### Crystals that contain tin: calculated density and volume per atom

Using SevenNet with SevenNet-l3i5+D3(BJ), I calculated the density and volume per atom of 14 crystals that contain tin, as listed below.

| crystal | structure | density (g/cm³) | volume per atom (Å³) |
|---|---|---|---|
| Hf3SnO8 | I-42m | 9.605 | 11.3 |
| SiGeSn2O8 | I-4 | 6.292 | 10.3 |
| SiGeSn2O8 | Imm2 | 6.109 | 10.6 |
| Ba3SrSn4O8 | P1 | 5.956 | 19.2 |
| BaTi2SnO6 | Imm2 | 5.715 | 13.0 |
| SiGe5Sn2 | Fmm2 | 5.229 | 25.0 |
| SnSeS | Cm | 5.199 | 24.5 |
| ZnCu2SnSeS3 | P1 | 4.962 | 20.3 |
| CdCu2SnS4 | I-42m | 4.836 | 20.9 |
| K2BaSnO4 | C2/m | 4.764 | 17.4 |
| SnSe2 | C222_1 | 4.478 | 34.2 |
| ZrSn3S8 | C2/m | 4.381 | 22.2 |
| SnO2 | P6_222 | 3.594 | 23.2 |
| GeSnO4 | F-43m | 2.821 | 25.1 |

There was a general tendency for a higher density to go with a smaller volume per atom. One exception was SiGe5Sn2: its density was higher than that of K2BaSnO4 (5.229 g/cm³ against 4.764 g/cm³), yet its volume per atom was larger (25.0 Å³ against 17.4 Å³). Although the volume per atom was larger for SiGe5Sn2, its density was higher than that of K2BaSnO4. The mean atomic mass explained this: 78.58 u for SiGe5Sn2 compared with 49.78 u for K2BaSnO4. Since density is that mass over the volume per atom, the heavier atoms outweighed the extra volume. SnSeS and CdCu2SnS4 broke the trend as well: SnSeS had the higher density (5.199 g/cm³ against 4.836 g/cm³), yet its volume per atom was larger than that of CdCu2SnS4 (24.5 Å³ against 20.9 Å³). Density is the mean atomic mass over the volume per atom. For SnSeS the mean mass was 76.58 u, against 60.81 u for CdCu2SnS4, which was enough to make SnSeS the denser crystal even with its larger volume per atom. SnSe2 had the largest volume per atom in the table (34.2 Å³), and SiGeSn2O8 (I-4) had the smallest volume per atom (10.3 Å³).